**Films with (11-20) faces that contain phosphorus: mean nearest-neighbour distance and electron affinity**

The table below lists the mean nearest-neighbour distance and electron affinity of 13 films with (11-20) faces that contain phosphorus. All values were calculated with r2SCAN in the unnamed plane-wave code.

```
crystal,crystal structure,film,mean nearest-neighbour distance (Å),electron affinity (eV)
BP(11-20),wurtzite,4.7 Å,1.90,5.6
Al5SbAs3P(11-20),R3m,6.1 Å,2.43,5.0
Sc2BiP(11-20),P6_3/mmc,5.7 Å,2.65,4.2
AlGa3InP5(11-20),R3m,7.8 Å,2.35,4.1
Sr2Au2AsP(11-20),P-6m2,6.6 Å,2.69,3.9
In5AsP4(11-20),R3m,8.5 Å,2.54,3.9
GaIn4P5(11-20),R3m,8.2 Å,2.47,3.8
AlP(11-20),wurtzite,13.5 Å,2.34,3.8
MgZnCdP2(11-20),–,"8 Å, Cd at the surface",2.50,3.8
Al2PN(11-20),P3m1,10.5 Å,1.98,3.8
Ga5As3P2(11-20),R3m,3.9 Å,2.34,3.6
Ga2PN(11-20),P3m1,3.5 Å,1.94,3.1
BaAgP(11-20),P6_3/mmc,4.4 Å,2.70,2.2
```

Sorting by mean nearest-neighbour distance does not put the electron affinity values into any recognisable order.